Calculated values of band gap, mean nearest-neighbour distance and surface energy for 10 films with (010) faces that contain arsenic are collected in the table. All calculations used PBEsol and were run in VASP 6.6.1.

```
crystal          crystal structure    film  band gap (eV)  mean nearest-neighbour distance (Å)  surface energy (J/m²)
RuAs2(010)                    Pnnm   9.3 Å            0.0                               2.3961                    1.6
NiAs2(010)                    Pnnm   8.6 Å            0.0                               2.3014                    1.1
Al2Ga3AsP4(010)                 Cm   7.8 Å            1.1                               2.3428                    0.9
GaIn4AsP4(010)                  Cm   6.2 Å            0.5                               2.4712                    0.7
AlGaAsP(010)                Pmc2_1  20.4 Å            0.9                               2.3798                    0.6
Al2In2As3P(010)                 Cm   4.1 Å            1.7                               2.4139                    0.6
Ga3Sb2As(010)                 Imm2  12.7 Å            0.3                               2.5164                    0.6
In6Sb2AsP3(010)                 Cm   6.5 Å            0.4                               2.5930                    0.5
In3SbAsP(010)                 Imm2  10.9 Å            0.5                               2.6192                    0.5
Al3InBi3As(010)                 Cm   8.9 Å            0.6                               2.6299                    0.4
```

The surface energy broadly decreases as the mean nearest-neighbour distance increases across the table. The trend does not hold for RuAs2(010) relative to Al2Ga3AsP4(010). The mean nearest-neighbour distance is larger for RuAs2(010) (2.3961 Å) than for Al2Ga3AsP4(010) (2.3428 Å), while the surface energy is higher for RuAs2(010) (1.6 J/m²) than for Al2Ga3AsP4(010) (0.9 J/m²). Crystals that contain indium, 5 in number, average 0.5 J/m² in surface energy, while the remainder average 1.0 J/m².